## Calculated degree of spin polarisation near the Fermi level, Fermi velocity and maximum atomic spin moment for crystals of space group Cmmm

Below are the degree of spin polarisation near the Fermi level, Fermi velocity and maximum atomic spin moment of 7 crystals of space group Cmmm, all calculated with TPSS using VASP. Before these calculations, I relaxed the crystal structures with PBEsol.

| crystal | degree of spin polarisation (%) | mean Fermi velocity (×10⁵ m/s) | max. spin moment of an atom (μB) |
|---|---|---|---|
| MnAu3 | 28.3 | 6.166 | 4.00 |
| MnCu3 | 35.6 | 4.488 | 3.37 |
| FePt3 | 33.6 | 3.881 | 3.13 |
| Fe2CoPd | 66.5 | 3.166 | 2.73 |
| Fe2CoPt | 58.9 | 3.121 | 2.68 |
| Fe2CoNi | 54.0 | 3.022 | 2.57 |
| Fe2CoCu | 42.9 | 3.262 | 2.53 |

Crystals with a higher degree of spin polarisation near the Fermi level mostly have a lower Fermi velocity. Fe2CoPd does not follow this: its degree of spin polarisation near the Fermi level is higher than that of Fe2CoNi (66.5 % against 54.0 %), yet its Fermi velocity is higher (3.166 ×10⁵ m/s against 3.022 ×10⁵ m/s). For the crystals that contain cobalt, 4 in all, the mean Fermi velocity comes to 3.143 ×10⁵ m/s, against 4.845 ×10⁵ m/s for the remaining ones.